For 6 crystals that contain germanium I calculated the volume per atom and net spin moment per atom with AM05 in VASP 6.6.1. The results are in the table that follows. Mean atomic mass is fixed by the formula, so it is not a result of these calculations.

```
crystal	volume per atom (Å³)	net moment per atom (μB)	mean atomic mass (u)
Mn3Ge (P6_3/mmc)	11.453	1.09	59.36
Mn2CoRhGe2 (P-6m2)	12.684	1.04	69.50
Mn2CoRuGe2 (P-6m2)	12.537	0.95	69.19
Mn2ZnCoGe2 (P-6m2)	12.582	0.92	63.24
CeAg2Ge2 (I4/mmm)	19.517	0.15	100.22
CeCu2Ge2 (I4/mmm)	16.794	0.08	82.49
```

Of all entries, Mn3Ge shows the largest net spin moment per atom (1.09 μB), while CeCu2Ge2 shows the smallest net spin moment per atom (0.08 μB). In general, a larger net spin moment per atom goes with a smaller volume per atom in this set, with some exceptions. I find that Mn2CoRhGe2 and Mn2CoRuGe2 break the tendency. Mn2CoRhGe2 has the larger net spin moment per atom (1.04 μB to 0.95 μB), while its volume per atom, 12.684 Å³, is larger than that of Mn2CoRuGe2, 12.537 Å³. Crystals that contain cobalt (3 of them) average 0.97 μB in net spin moment per atom, while the remaining ones average 0.44 μB.